Here you find 6 single layers with their band gap and ionisation energy, all calculated with r2SCAN+D3(BJ)-ATM using the unnamed plane-wave code. For the structures themselves I relied on a prior relaxation with PBE+D3(BJ).

<table>
<tr><th>crystal</th><th>band gap (eV)</th><th>ionisation energy (eV)</th></tr>
<tr><td>As2Te3</td><td>0.8</td><td>4.84</td></tr>
<tr><td>BiSbTe2Se</td><td>1.0</td><td>5.27</td></tr>
<tr><td>Sb2Se3</td><td>1.1</td><td>5.34</td></tr>
<tr><td>Hf4PtSe2S8</td><td>1.1</td><td>6.13</td></tr>
<tr><td>Bi3SbTe6</td><td>1.2</td><td>5.39</td></tr>
<tr><td>Sn3Se2S4</td><td>1.6</td><td>6.76</td></tr>
</table>

Crystals with a larger band gap mostly have a higher ionisation energy as well. Compare Bi3SbTe6 with Hf4PtSe2S8: with band gap values of 1.2 eV and 1.1 eV, the band gap of Bi3SbTe6 is larger. Its ionisation energy, however, is lower, at 5.39 eV against 6.13 eV. Among the 3 crystals that contain tellurium, the band gap averages 1.0 eV. The remaining crystals average 1.3 eV. Of all entries, Sn3Se2S4 has the largest band gap, at 1.6 eV, and As2Te3 the smallest, at 0.8 eV.